For 6 crystals that contain aluminium, we calculated the formation energy, density and minimum direct gap with PBEsol, using VASP, and collect the results here.

\begin{tabular}{lrrrr}
\hline
crystal & structure & formation energy (eV/atom) & density (g/cm³) & minimum direct gap (eV) \\
\hline
YScAl2N4 & P4/mmm & -1.3448 & 4.61 & 0.366 \\
Al6InAs2P5 & Imm2 & -0.4754 & 3.17 & 1.097 \\
Al2Ga3InP6 & Cm & -0.4094 & 3.71 & 1.291 \\
AlH3 & R-3c & -0.0343 & 1.56 & 2.537 \\
Al3Ga3WO12 & R3 & -2.3765 & 6.09 & 3.135 \\
TaAlO4 & I4\_1/amd & -2.9355 & 7.10 & 3.905 \\
\hline
\end{tabular}

Crystals with a higher density tend to have a lower formation energy. Al2Ga3InP6 runs against this trend: its density is higher than that of Al6InAs2P5 (3.71 g/cm³ against 3.17 g/cm³), yet its formation energy, at -0.4094 eV/atom, is higher than the -0.4754 eV/atom of Al6InAs2P5.